**Crystals that contain sulfur: computed bulk modulus, minimum optical phonon frequency, shear modulus and density**

The table lists 9 crystals that contain sulfur. For each, it gives the bulk modulus, minimum optical phonon frequency, shear modulus and density. The values were calculated with SevenNet-0 in SevenNet.

```json
[
  {"crystal": "ZrHfSnS6 (P3m1)", "bulk modulus (GPa)": 88.8, "min. optical phonon at Γ (cm⁻¹)": 47, "shear modulus (GPa)": 21.72, "density (g/cm³)": 5.080},
  {"crystal": "Mg6ZnS7 (R-3m)", "bulk modulus (GPa)": 72.6, "min. optical phonon at Γ (cm⁻¹)": 48, "shear modulus (GPa)": 32.75, "density (g/cm³)": 2.928},
  {"crystal": "LuScAl2S6 (P2_1/c)", "bulk modulus (GPa)": 69.8, "min. optical phonon at Γ (cm⁻¹)": 27, "shear modulus (GPa)": 29.60, "density (g/cm³)": 3.828},
  {"crystal": "MgZn2CdS4 (P3m1)", "bulk modulus (GPa)": 59.4, "min. optical phonon at Γ (cm⁻¹)": 46, "shear modulus (GPa)": 22.32, "density (g/cm³)": 3.670},
  {"crystal": "FePb3S4 (Cmmm)", "bulk modulus (GPa)": 57.6, "min. optical phonon at Γ (cm⁻¹)": -98, "shear modulus (GPa)": 21.89, "density (g/cm³)": 7.031},
  {"crystal": "ZnCd4HgS6 (Cm)", "bulk modulus (GPa)": 54.3, "min. optical phonon at Γ (cm⁻¹)": 29, "shear modulus (GPa)": 15.82, "density (g/cm³)": 4.962},
  {"crystal": "Pb6S5O (C2/m)", "bulk modulus (GPa)": 38.2, "min. optical phonon at Γ (cm⁻¹)": -108, "shear modulus (GPa)": 17.28, "density (g/cm³)": 7.514},
  {"crystal": "ZrSn3TeS7 (R3m)", "bulk modulus (GPa)": 29.2, "min. optical phonon at Γ (cm⁻¹)": 40, "shear modulus (GPa)": 13.77, "density (g/cm³)": 4.387},
  {"crystal": "PtSnS4 (Imma)", "bulk modulus (GPa)": 27.9, "min. optical phonon at Γ (cm⁻¹)": 40, "shear modulus (GPa)": 14.67, "density (g/cm³)": 5.268}
]
```

- Pb6S5O had the highest density in the table, 7.514 g/cm³. Mg6ZnS7 had the lowest, 2.928 g/cm³.
- A higher minimum optical phonon frequency generally went with a lower density. This was a tendency, not a strict rule.
- ZrHfSnS6 went against this. Its minimum optical phonon frequency was higher than that of LuScAl2S6 (47 cm⁻¹ against 27 cm⁻¹). Yet its density was higher: 5.080 g/cm³ against 3.828 g/cm³.
- The mean density was 3.853 g/cm³ for the 3 crystals that contain zinc. It was 5.518 g/cm³ for all other crystals.

We read the negative entries in the table as imaginary frequencies. Where they appeared, the structure was not stable in this form.